## Films that contain tin: mean nearest-neighbour distance and surface energy

Here are mean nearest-neighbour distance and surface energy for 12 films that contain tin. All values come from SevenNet-l3i5 calculations run in SevenNet.

```
crystal,crystal structure,film,mean nearest-neighbour distance (Å),surface energy (J/m²)
LaSn3(111),Cu3Au type,11.1 Å,3.2009,0.3
SnSb(001),rock salt,12.2 Å,2.9777,0.2
SnSe(110),rock salt,8.4 Å,2.8081,0.2
CdSnAs2(110),I-42d,4.3 Å,2.6002,0.4
BaAg2SnS4(001),I222,12.5 Å,2.5419,0.2
Mg2SnS3(010),Immm,5.5 Å,2.5262,0.1
GeSn2C(11-20),P3m1,3.9 Å,2.2489,0.5
HfSnO4(010),Pnc2,7.3 Å,2.0146,1.7
Si2GeSnC2(100),Imm2,6.2 Å,2.0139,1.3
Mg2SnO4(010),Pbam,14.7 Å,2.0129,0.9
IrSnO4(100),Cmmm,10.0 Å,2.0033,1.3
GeSnO4(001),I4_1/a,5.5 Å,1.8519,0.5
```

In most cases the crystal with the higher surface energy has the smaller mean nearest-neighbour distance. Compare LaSn3(111) with Mg2SnS3(010): surface energy is 0.3 J/m² and 0.1 J/m², mean nearest-neighbour distance is 3.2009 Å and 2.5262 Å. So LaSn3(111) has the higher surface energy but the larger mean nearest-neighbour distance. The surface energy runs from 0.1 J/m² for Mg2SnS3(010) up to 1.7 J/m² for HfSnO4(010).